For 7 films with (0001) faces, the band gap, ionisation energy and electron affinity given here were calculated with PBEsol, using Quantum ESPRESSO 7.5.

```
crystal,crystal structure,film,band gap (eV),ionisation energy (eV),electron affinity (eV)
Sn(0001),P6_3/mmc,"7.6 Å, H-capped",0.2,4.58,4.430
Rb3Sb(0001),P6_3/mmc,5.6 Å,0.4,2.10,1.749
Sr3GaN3(0001),P6_3/m,10.7 Å,0.7,3.51,2.801
C(0001),P6_3/mmc,"16.5 Å, H-capped",2.5,3.32,0.837
SiO2(0001),–,"13 Å, O at the surface",3.8,8.38,4.586
MgGeO3(0001),R-3,18.3 Å,3.8,5.83,2.007
Sc2O3(0001),–,"7 Å, O at the surface",4.8,8.38,3.532
```

Where the ionisation energy is higher, the band gap is mostly larger as well. Not every pair follows the pattern. For Sn(0001) and C(0001), the ionisation energies are 4.58 eV and 3.32 eV, so Sn(0001) has the higher ionisation energy, yet the band gaps are 0.2 eV and 2.5 eV, and the band gap of Sn(0001) is the smaller one. Among the 3 crystals that contain oxygen, the band gap averages 4.1 eV, while the others average 0.9 eV.